Here are 16 tungsten vacancies with their density of states near the Fermi level and defect formation energy. Every value was computed with PBEsol, and the runs were done in the unnamed code.

```
crystal    crystal structure                                                    defect  DOS within 0.4 eV of the Fermi level (states/eV per atom)  defect formation energy (eV)
SrW4O12                Im-3m                               W vacancy, cell of 33 atoms                                                       0.36                         12.84
WMoC2                   Pmm2                               W vacancy, cell of 31 atoms                                                       0.31                          6.65
NbWSe2S2                   –                        W vacancy, sheet, cell of 35 atoms                                                       0.52                          5.12
HfW2             cubic Laves                               W vacancy, cell of 23 atoms                                                       0.69                          4.13
TaW5Mo2                   Pm  W vacancy (next to 1 Mo, 1 Ta and 6 W), cell of 31 atoms                                                       0.53                          3.99
Co3W                P6_3/mmc                               W vacancy, cell of 23 atoms                                                       1.05                          3.95
TaWSi4                  C2/m                               W vacancy, cell of 35 atoms                                                       0.30                          3.94
Nb5W2                 I4/mmm                               W vacancy, cell of 34 atoms                                                       1.04                          3.86
Zr2W2C3                  R3m                 W vacancy (site 1 of 2), cell of 27 atoms                                                       0.36                          3.81
V4W3                  I4/mmm                W vacancy (14-fold site), cell of 34 atoms                                                       1.08                          3.65
Al2WMo5                P-4m2                               W vacancy, cell of 31 atoms                                                       0.54                          3.43
W4Si5Ge3                Amm2       W vacancy (next to 1 Ge and 9 Si), cell of 23 atoms                                                       0.24                          3.30
W3MoSi8                 P2/m                 W vacancy (site 2 of 2), cell of 23 atoms                                                       0.11                          3.26
Ti4Al2WC3                R3m                               W vacancy, cell of 39 atoms                                                       0.36                          3.07
WGe2                  I4/mmm                               W vacancy, cell of 47 atoms                                                       0.22                          1.27
W5Ge3               P6_3/mcm                 W vacancy (8-fold site), cell of 31 atoms                                                       0.65                         -1.06
```

The W vacancy in SrW4O12 stands out with the highest defect formation energy in the table (12.84 eV), and the W vacancy in W5Ge3 has the lowest defect formation energy (-1.06 eV). We see no clear connection between the density of states near the Fermi level and the defect formation energy across these crystals. The 3 crystals that contain germanium have a mean defect formation energy of 1.17 eV, compared with 4.75 eV for the rest.